Calculations with Stillinger-Weber in LAMMPS 22 Jul 2025 gave the transverse speed of sound, elastic constant C11 and elastic constant C44 listed here. The table holds 9 crystals of three elements.

<table>
<tr><th>crystal</th><th>structure</th><th>transverse speed of sound (km/s)</th><th>C11 (GPa)</th><th>C44 (GPa)</th></tr>
<tr><td>Cd2SeS</td><td>P3m1</td><td>2.601</td><td>107</td><td>33</td></tr>
<tr><td>Zn3Te2Se</td><td>I-4m2</td><td>2.217</td><td>109</td><td>31</td></tr>
<tr><td>Cd7HgSe8</td><td>P3m1</td><td>2.204</td><td>95</td><td>27</td></tr>
<tr><td>Zn3Hg2S5</td><td>R3m</td><td>2.192</td><td>130</td><td>22</td></tr>
<tr><td>Cd5Te4Se</td><td>I-4</td><td>1.922</td><td>70</td><td>25</td></tr>
<tr><td>ZnHgSe2</td><td>P6_3mc</td><td>1.798</td><td>100</td><td>17</td></tr>
<tr><td>Hg2TeS</td><td>R3m</td><td>1.419</td><td>71</td><td>16</td></tr>
<tr><td>Hg5Te2Se3</td><td>R3m</td><td>1.411</td><td>70</td><td>15</td></tr>
<tr><td>Hg5Te4S</td><td>R3m</td><td>1.384</td><td>69</td><td>14</td></tr>
</table>

Cd2SeS has the highest elastic constant C44, at 33 GPa. Hg5Te4S has the lowest, at 14 GPa. As a rule, a higher elastic constant C44 comes with a higher transverse speed of sound. The rule is not strict. The tendency does not hold for Cd5Te4Se and Zn3Hg2S5. The elastic constant C44 is 25 GPa for Cd5Te4Se and 22 GPa for Zn3Hg2S5. The transverse speed of sound is 1.922 km/s for Cd5Te4Se and 2.192 km/s for Zn3Hg2S5, so lower for Cd5Te4Se. For the 6 crystals that contain mercury, the mean elastic constant C44 comes to 18 GPa. For all other crystals, it comes to 30 GPa.